**Table of density, mean nearest-neighbour distance and band gap, crystals of two elements**

16 crystals of two elements are listed below with their density, mean nearest-neighbour distance and band gap. All values were calculated with PBE+D3 in SIESTA.

| crystal | structure | density (g/cm³) | mean nearest-neighbour distance (Å) | band gap (eV) |
|---|---|---|---|---|
| LiC | Immm | 1.36 | 1.74 | 3.1 |
| NaBr | rock salt | 3.21 | 2.98 | 4.3 |
| AlN | zinc blende | 3.22 | 1.90 | 3.3 |
| AsF5 | I4/m | 3.41 | 1.79 | 3.0 |
| SiSe2 | Ibam | 3.69 | 2.32 | 1.6 |
| Si3N4 | Fd-3m | 3.95 | 1.82 | 3.3 |
| ZnS | wurtzite | 4.07 | 2.35 | 2.4 |
| BeSe | zinc blende | 4.27 | 2.23 | 3.1 |
| SnS2 | CdI2 type | 4.29 | 2.62 | 1.1 |
| GaSe | P6_3mc | 4.79 | 2.49 | 0.7 |
| PI3 | R-3 | 4.95 | 2.71 | 1.8 |
| AgP2 | P2_1/c | 4.96 | 2.30 | 0.6 |
| CdI2 | R-3m | 5.57 | 3.02 | 2.1 |
| CuI | wurtzite | 5.65 | 2.62 | 1.6 |
| ZnO | rock salt | 6.85 | 2.14 | 1.0 |
| In2O3 | R-3c | 6.91 | 2.16 | 0.8 |

Range of the band gap: from 0.6 eV for AgP2 to 4.3 eV for NaBr. A larger band gap mostly goes with a lower density in this table. One case against the trend: for CdI2 the band gap is 2.1 eV and the density is 5.57 g/cm³, for SnS2 the band gap is 1.1 eV and the density is 4.29 g/cm³. The larger band gap here comes with the higher density.